Each of the 12 films that contain nickel in the table has its work function and density of states near the Fermi level from a calculation with r2SCAN, run in VASP. The geometries are those obtained by relaxing each crystal with PBE.

```
crystal	crystal structure	film	work function (eV)	DOS within 0.2 eV of the Fermi level (states/eV per atom)
Li2NiAuO4(100)	I-4m2	6.5 Å	4.92	0.30
NiSi(001)	P2_13	6.8 Å	4.67	0.37
NiPdSi2(100)	Pmn2_1	6.8 Å	4.68	0.38
NiSi2(110)	fluorite	5.8 Å	5.07	0.44
Al5Ni(100)	C2/m	6.7 Å	4.16	0.46
NiTe2(11-20)	CdI2 type	9.7 Å	4.76	0.50
YNi2B2C(100)	I4/mmm	3.5 Å	4.35	0.51
LaNiC2(010)	Amm2	6.9 Å	3.38	0.54
AlNi(001)	–	10 Å, Al at the surface	3.85	0.55
Fe3CoNi2(010)	C2/m	5.4 Å	4.58	0.84
FeNi2(100)	I4/mmm	3.8 Å	3.99	0.90
Zr2Ni(101)	I4/mcm	6.1 Å	3.57	1.11
```

NiSi2(110) has the largest work function in the table, 5.07 eV, and LaNiC2(010) has the smallest, at 3.38 eV. In general, the density of states near the Fermi level is lower where the work function is larger, though not in every case. FeNi2(100) and LaNiC2(010) go against the tendency. With 3.99 eV against 3.38 eV, the work function of FeNi2(100) is larger, while its density of states near the Fermi level, 0.90 states/eV per atom, is higher than that of LaNiC2(010), 0.54 states/eV per atom. Averaged over the 3 crystals that contain silicon, the work function is 4.81 eV. For the remaining crystals it is 4.17 eV.